## Overview of the calculated mean nearest-neighbour distance and formation energy of crystals of space group Imm2 that contain platinum

For 11 crystals of space group Imm2 that contain platinum, the mean nearest-neighbour distance and formation energy were calculated with PBEsol using the unnamed plane-wave code, and the results are given in the table. The column of mean atomic masses is given by the formula of each crystal rather than by the calculations.

| crystal | mean nearest-neighbour distance (Å) | formation energy (eV/atom) | mean atomic mass (u) |
|---|---|---|---|
| NiPtMo | 2.620 | −0.272 | 116.6 |
| EuZn2AlPt | 2.637 | −0.597 | 101.0 |
| EuAlGa2Pt | 2.614 | −0.786 | 102.7 |
| TiAu3Pt5 | 2.732 | −0.323 | 179.4 |
| EuAlPtGe2 | 2.586 | −0.794 | 103.9 |
| PdPtW | 2.709 | −0.272 | 161.8 |
| ScAu7Pt | 2.806 | −0.301 | 179.9 |
| HfAu7Pt | 2.795 | −0.219 | 194.7 |
| PtRu3 | 2.642 | 0.052 | 124.6 |
| ZrAu7Pt | 2.799 | −0.219 | 185.0 |
| TiAu7Pt | 2.761 | −0.145 | 180.2 |

Crystals with a larger mean nearest-neighbour distance tend to have a higher mean atomic mass as well. An exception to this tendency is provided by EuZn2AlPt and EuAlPtGe2: EuZn2AlPt has the larger mean nearest-neighbour distance of the two (2.637 Å against 2.586 Å), yet its mean atomic mass (101.0 u) is lower than that of EuAlPtGe2 (103.9 u). In the sequence TiAu7Pt 2.761 Å, ZrAu7Pt 2.799 Å, HfAu7Pt 2.795 Å, only one element changes, moving down its group, yet the mean nearest-neighbour distance neither increases nor decreases throughout. The mean nearest-neighbour distance is largest for ScAu7Pt (2.806 Å) and smallest for EuAlPtGe2 (2.586 Å). Whether all of these crystals can be made is not shown by calculations of this kind, and several exist only on paper.